### Table of shear modulus, elastic constant C33 and volume per atom for crystals of space group P3m1

This page collects the shear modulus, elastic constant C33 and volume per atom of 21 crystals of space group P3m1, as calculated with PET-MAD-S 1.6 in UPET.

```
crystal       shear modulus (GPa)  C33 (GPa)  volume per atom (Å³)
Ti2VCN2                       154     407.32                 9.420
Hf2VCN2                       152     377.32                10.925
HfMoCN                        150     539.83                10.829
TaSi4C5                       143     484.88                11.095
NbWSiC                        140     449.24                13.137
NbW3CN3                       139     632.12                10.469
VWCN                          122     437.47                 9.670
MgSiN2                         98     368.97                10.797
Sc3Al3Ga2N8                    73     277.62                12.106
AlGa5P2N4                      71     290.17                13.833
ZrSi2C3                        64     388.73                12.321
Al2GaAs2N                      42     207.93                18.454
AlGa3In2P6                     41     165.63                22.069
AlGa2In3As6                    32     131.02                25.621
Al3Sb2As                       31     113.76                27.289
Zn3CdSe4                       24     111.45                24.192
MgZn2BeTe4                     22      95.63                28.302
Ga2In2BiSbP2                   21     103.98                28.035
Mg2Zn3HgTe6                    17      75.73                31.328
Hg4TeS3                        14      82.97                28.309
GaAuTeSe                        7      91.06                27.639
```

There is a general tendency here: where the elastic constant C33 is higher, the shear modulus is usually higher as well. Comparing NbW3CN3 and Ti2VCN2 shows an exception. The elastic constant C33 is higher for NbW3CN3 (632.12 GPa) than for Ti2VCN2 (407.32 GPa). The shear modulus, however, is lower for NbW3CN3 (139 GPa) than for Ti2VCN2 (154 GPa). NbW3CN3 has the highest elastic constant C33 in the table, at 632.12 GPa, while Mg2Zn3HgTe6 has the lowest elastic constant C33, at 75.73 GPa. Averaged over the 8 entries that contain carbon, the elastic constant C33 comes to 464.61 GPa, against 162.76 GPa for the remaining crystals.